## Crystals of space group I4/mcm and their calculated band gap, minimum optical phonon frequency and lattice parameter a

The table below lists the band gap, minimum optical phonon frequency and lattice parameter a of 8 crystals of space group I4/mcm, all of which were calculated with PBE in the unnamed code.

| crystal | band gap (eV) | min. optical phonon at Γ (cm⁻¹) | a (Å) |
|---|---|---|---|
| MnGe2 | 0.0 | 123.05 | 5.952 |
| InRuSn4 | 0.0 | 22.31 | 7.048 |
| ZnPbTe2 | 0.0 | −34.27 | 8.055 |
| Na2Au | 0.0 | 64.58 | 7.376 |
| AlInO3 | 0.8 | −262.58 | 5.337 |
| HgPbS2 | 0.3 | −56.03 | 7.317 |
| SrZrO3 | 3.7 | −87.89 | 5.809 |
| MnSn2 | 0.0 | 87.84 | 6.644 |

Of all the crystals listed, MnGe2 shows the highest minimum optical phonon frequency (123.05 cm⁻¹) and AlInO3 the lowest (−262.58 cm⁻¹). A general tendency emerges from the data, in that a smaller band gap is usually found in crystals with a higher minimum optical phonon frequency. One pair that departs from this trend is SrZrO3 and AlInO3. Although the minimum optical phonon frequency of SrZrO3 is higher (−87.89 cm⁻¹ compared with −262.58 cm⁻¹), its band gap of 3.7 eV is larger than the 0.8 eV found for AlInO3.

The table below gives the computed phonon frequencies. By convention, an imaginary frequency is entered as a negative number, and its appearance shows that the structure is not stable in this form.